The formation energy, mean nearest-neighbour distance and band gap of crystals of four elements

The table below holds 10 crystals of four elements. Its columns give the formation energy, mean nearest-neighbour distance and band gap. The values come from calculations with r2SCAN+rVV10 in VASP.

| crystal | structure | formation energy (eV/atom) | mean nearest-neighbour distance (Å) | band gap (eV) |
|---|---|---|---|---|
| LaLuAl2O6 | Imm2 | -3.701 | 1.97 | 4.9 |
| GeSnPb2F8 | P4mm | -2.484 | 2.23 | 3.8 |
| ScNbPb2O6 | Pmm2 | -2.603 | 2.04 | 2.7 |
| MgGe3Sn2O6 | Pmm2 | -1.473 | 2.04 | 0.9 |
| W2TeSe2S | Pm | -0.538 | 2.53 | 0.9 |
| GeBiSb3S7 | P3m1 | -0.322 | 2.70 | 0.6 |
| Nb3Au2TeS6 | P-62m | -0.939 | 2.44 | 0.0 |
| ReMoSe2S2 | P3m1 | -0.573 | 2.44 | 0.0 |
| WMoTe2S2 | P-6m2 | -0.483 | 2.57 | 0.0 |
| Hf2TeSe2S | P3m1 | -1.477 | 2.66 | 0.0 |

The band gap and the mean nearest-neighbour distance tend to move in opposite directions. A larger band gap mostly comes with a smaller mean nearest-neighbour distance. One exception is GeBiSb3S7 against Nb3Au2TeS6. GeBiSb3S7 has the larger band gap (0.6 eV against 0.0 eV). Yet its mean nearest-neighbour distance is larger: 2.70 Å against 2.44 Å. Split the table into two groups. The 6 crystals that contain sulfur average 0.2 eV in band gap. The rest average 3.1 eV.

These results do not tell us which crystals can be made. Some of the crystals exist only on paper.